Below are the lattice parameter a and net spin moment per atom of 9 crystals of space group P3m1 that contain sulfur, as calculated using PBE+D3(BJ) in GPAW.

```
crystal	a (Å)	net moment per atom (μB)
VWTe2S2	3.33	0.1
NbRe3Se4S4	3.27	0.0
V2TeSeS2	3.27	0.3
HfReMo2S8	3.26	0.0
VMoSe3S	3.25	0.1
ReWSe3S	3.20	0.1
NbReW2S8	3.20	0.0
VW3SeS7	3.16	0.1
ReW3Se2S6	3.16	0.0
```

Comparing lattice parameter a with net spin moment per atom across the table shows no obvious pattern. Splitting the table, the 5 crystals that contain tungsten give a mean lattice parameter a of 3.21 Å and the others 3.26 Å.